The numbers below are calculated, not measured. They give density of states near the Fermi level, distance to the site's neighbours and substitution energy for 11 point defects in crystals that contain tin, from rev-vdW-DF2 runs in VASP 6.6.1.

```
crystal    crystal structure                      defect  DOS within 0.4 eV of the Fermi level (states/eV per atom)  mean distance to neighbours (Å)  substitution energy (eV)
SnTeS                   P3m1  Sb-doped, cell of 24 atoms                                                       0.51                           2.8656                    -0.163
Sn2TeS3                 P3m1  Cl-doped, cell of 24 atoms                                                       0.42                           2.8108                    -0.339
WSnTe4                 P-6m2  Bi-doped, cell of 24 atoms                                                       0.40                           3.1670                     0.213
WSnSe4                 P-6m2  Nb-doped, cell of 24 atoms                                                       0.37                           2.6368                    -1.490
Ti2SnS6                P-31m  In-doped, cell of 27 atoms                                                       0.33                           2.6071                     3.347
TaSnSe2S2                 Pm   P-doped, cell of 24 atoms                                                       0.31                           2.5807                     1.270
NbSnS4                  P3m1  Cr-doped, cell of 24 atoms                                                       0.26                           2.4445                     1.410
PtSnSe4                 P2/m  As-doped, cell of 24 atoms                                                       0.24                           2.6620                     0.862
CuSn3O4                 P4mm  Li-doped, cell of 32 atoms                                                       0.20                           2.0244                    -2.478
SnPbSeS                 P3m1   P-doped, cell of 36 atoms                                                       0.13                           2.7287                     1.196
SnO                   P4/nmm  Si-doped, cell of 32 atoms                                                       0.08                           1.9064                     0.159
```

Sb-doped SnTeS has the highest density of states near the Fermi level, at 0.51 states/eV per atom. Si-doped SnO has the lowest, at 0.08 states/eV per atom. If you sort by density of states near the Fermi level, the distance to the site's neighbours mostly rises along with it. A higher density of states near the Fermi level tends to mean a larger distance to the site's neighbours.

It doesn't hold for every pair. P-doped TaSnSe2S2 has a density of states near the Fermi level of 0.31 states/eV per atom and P-doped SnPbSeS one of 0.13 states/eV per atom. Still, the distance to the site's neighbours of P-doped TaSnSe2S2 (2.5807 Å) is smaller than that of P-doped SnPbSeS (2.7287 Å). The 3 crystals that contain tellurium have a mean density of states near the Fermi level of 0.44 states/eV per atom. The others average 0.24 states/eV per atom.

These are neutral defects. Their energies count atoms as exchanged with the pure elements.